Results for films that contain carbon: density of states near the Fermi level and work function

For 12 films that contain carbon, the density of states near the Fermi level and work function were calculated with HSE06 using the unnamed plane-wave code and are given below. The crystal structures were relaxed beforehand with r2SCAN.

| crystal | crystal structure | film | DOS within 0.2 eV of the Fermi level (states/eV per atom) | work function (eV) |
|---|---|---|---|---|
| NbWSi2C4(11-20) | P3m1 | 4.7 Å | 0.15 | 4.28 |
| Si5C3(11-20) | P3m1 | 7.9 Å | 0.19 | 4.94 |
| Zr2TaSiC4(11-20) | P3m1 | 8.5 Å | 0.22 | 3.11 |
| V3Al2WC2(11-20) | P3m1 | 4.4 Å | 0.22 | 3.99 |
| Zr3NbC2N2(11-20) | R-3m | 8.1 Å | 0.27 | 2.83 |
| ZrCoBC(100) | P4/nmm | 6.7 Å | 0.31 | 4.21 |
| TiV2C2(11-20) | R-3m | 7.3 Å | 0.35 | 3.49 |
| Ti2GaC(10-10) | P6_3/mmc | 10.5 Å | 0.36 | 3.69 |
| Ta4NbC4(001) | I4/m | 4.4 Å | 0.37 | 3.39 |
| Ta2AlC(10-10) | P6_3/mmc | 8.0 Å | 0.40 | 4.28 |
| Ti4CO(110) | I4_1md | 7.4 Å | 0.64 | 3.20 |
| Mo2C(10-10) | P-31m | 4.5 Å | 0.71 | 4.28 |

- The density of states near the Fermi level and the work function show no clear relation in this table.
- Averaged over the 3 crystals that contain silicon, the density of states near the Fermi level is 0.19 states/eV per atom. The remaining crystals average 0.40 states/eV per atom.
- Among these crystals, the density of states near the Fermi level of Mo2C(10-10) is highest, at 0.71 states/eV per atom. That of NbWSi2C4(11-20) is lowest, at 0.15 states/eV per atom.